### Calculated mean nearest-neighbour distance, density and degree of spin polarisation near the Fermi level for crystals of three elements

PBEsol calculations in the unnamed code gave the mean nearest-neighbour distance, density and degree of spin polarisation near the Fermi level listed here for 6 crystals of three elements.

```json
[
  {"crystal": "Fe3Ag3Sb2", "structure": "P4mm", "mean nearest-neighbour distance (Å)": 2.648, "density (g/cm³)": 9.5, "degree of spin polarisation (%)": 13.5},
  {"crystal": "MnNi6Pt", "structure": "Pmm2", "mean nearest-neighbour distance (Å)": 2.485, "density (g/cm³)": 11.1, "degree of spin polarisation (%)": 54.5},
  {"crystal": "Fe5Co4Ni", "structure": "P4/mmm", "mean nearest-neighbour distance (Å)": 2.423, "density (g/cm³)": 8.7, "degree of spin polarisation (%)": 70.5},
  {"crystal": "LiFeO2", "structure": "R-3m", "mean nearest-neighbour distance (Å)": 1.959, "density (g/cm³)": 5.0, "degree of spin polarisation (%)": 100.0},
  {"crystal": "VSi4C5", "structure": "Imm2", "mean nearest-neighbour distance (Å)": 1.892, "density (g/cm³)": 3.5, "degree of spin polarisation (%)": 80.8},
  {"crystal": "Mn2Co2N", "structure": "Cmmm", "mean nearest-neighbour distance (Å)": 1.879, "density (g/cm³)": 8.1, "degree of spin polarisation (%)": 39.0}
]
```

On the whole, a larger mean nearest-neighbour distance went with a higher density in this table. Against this tendency, Fe3Ag3Sb2 had a larger mean nearest-neighbour distance than MnNi6Pt (2.648 Å and 2.485 Å) but a lower density (9.5 g/cm³ and 11.1 g/cm³). The mean nearest-neighbour distance was almost equal for VSi4C5 and Mn2Co2N, at 1.892 Å and 1.879 Å, while the density differed clearly, at 3.5 g/cm³ and 8.1 g/cm³. The largest mean nearest-neighbour distance was found for Fe3Ag3Sb2, at 2.648 Å. The smallest mean nearest-neighbour distance was that of Mn2Co2N, at 1.879 Å.